The table below lists the maximum atomic spin moment and band gap of 8 crystals of space group C2/m, all calculated with rSCAN in VASP 6.6.1. A separate method, PBEsol, was used to relax the crystal structures before these calculations were run.

| crystal | max. spin moment of an atom (μB) | band gap (eV) |
|---|---|---|
| FeCoPt | 3.028 | 0.00 |
| Li2VO2 | 2.489 | 1.77 |
| NaMnO2 | 3.660 | 1.95 |
| LiCrO2 | 2.770 | 2.55 |
| NaCrO2 | 2.811 | 2.58 |
| CrAgO2 | 2.788 | 1.57 |
| KCrO2 | 2.825 | 2.50 |
| CsSrFe4As4 | 2.307 | 0.00 |

The maximum atomic spin moment ranges from 2.307 μB for CsSrFe4As4 up to 3.660 μB for NaMnO2. If you compare the band gap with the maximum atomic spin moment, you will not find any clear pattern here. For LiCrO2 2.770 μB, NaCrO2 2.811 μB, KCrO2 2.825 μB, where a single element moves down its group, the maximum atomic spin moment rises steadily from one crystal to the next.